Using SevenNet with SevenNet-l3i5, we computed the volume per atom and density of 7 elemental crystals. The table summarizes the results.

| crystal | structure | volume per atom (Å³) | density (g/cm³) |
|---|---|---|---|
| K | fcc | 75.01 | 0.866 |
| K | hcp | 75.00 | 0.866 |
| Na | hcp | 36.91 | 1.034 |
| Nb | fcc | 18.93 | 8.152 |
| Dy | hcp | 32.00 | 8.432 |
| Ag | Cmcm | 19.16 | 9.349 |
| Bi | hcp | 31.49 | 11.022 |

On the whole, entries whose density is higher show a smaller volume per atom. Compare Bi and Nb: Bi has the higher density, 11.022 g/cm³ against 8.152 g/cm³, yet its volume per atom of 31.49 Å³ is larger than the 18.93 Å³ found for Nb. Bi is the denser of the two even though it has the larger volume per atom. The reason is that its atoms are heavier on average, 208.98 u against 92.91 u for Nb. The largest volume per atom in the table belongs to K (fcc) (75.01 Å³), the smallest to Nb (18.93 Å³).